### Table of defect formation energy and maximum gap near the Fermi level for point defects in crystals that contain phosphorus

Using VASP 6.6.1 with PBE, the defect formation energy and maximum gap near the Fermi level were calculated for 12 point defects in crystals that contain phosphorus. The table shows the results.

| crystal | crystal structure | defect | defect formation energy (eV) | max. gap near the Fermi level (eV) |
|---|---|---|---|---|
| LaZnPO | Pmmn | O interstitial, +0.5% biaxial strain in the (100) plane, cell of 33 atoms | -1.9 | 0.538 |
| FePCl | Pmn2_1 | P-on-Cl antisite, cell of 24 atoms | 0.6 | 0.251 |
| LiPSe2 | Cc | Se vacancy (2-fold site), +2.4% biaxial strain in the (100) plane, cell of 31 atoms | 1.0 | 0.955 |
| Al5Sb2As2P | Cm | As-on-Al antisite (next to 3 As and 1 Sb), cell of 30 atoms | 1.9 | 0.425 |
| Al7As3P4 | R3m | As vacancy (site 3 of 3), cell of 41 atoms | 3.7 | 0.556 |
| Al2Ga3P5 | R3m | Ga-on-Al antisite (site 2 of 2), cell of 30 atoms | 0.4 | 1.601 |
| GaAlP2 | P-4m2 | Ga-on-Al antisite, cell of 32 atoms | 0.4 | 1.655 |
| In2AsP | P-4m2 | P vacancy, cell of 31 atoms | 2.5 | 0.537 |
| BP | I-4m2 | P vacancy, +1.6% biaxial strain in the (001) plane, cell of 31 atoms | 5.7 | 0.659 |
| AlP | Imm2 | Cu interstitial, +0.8% biaxial strain in the (110) plane, cell of 33 atoms | 1.8 | 1.472 |
| ZnGeP2 | I-42d | P-on-Ge antisite, cell of 32 atoms | 1.3 | 0.693 |
| Ca6BiPCl6 | P4/mmm | Cu interstitial, cell of 29 atoms | 2.2 | 1.774 |

For the maximum gap near the Fermi level, the extremes are the Cu interstitial in Ca6BiPCl6 at 1.774 eV and the P-on-Cl antisite in FePCl at 0.251 eV. The defect formation energy and the maximum gap near the Fermi level show no clear relation in this table. All defects here are neutral. Their energies refer to atoms exchanged with the pure elements.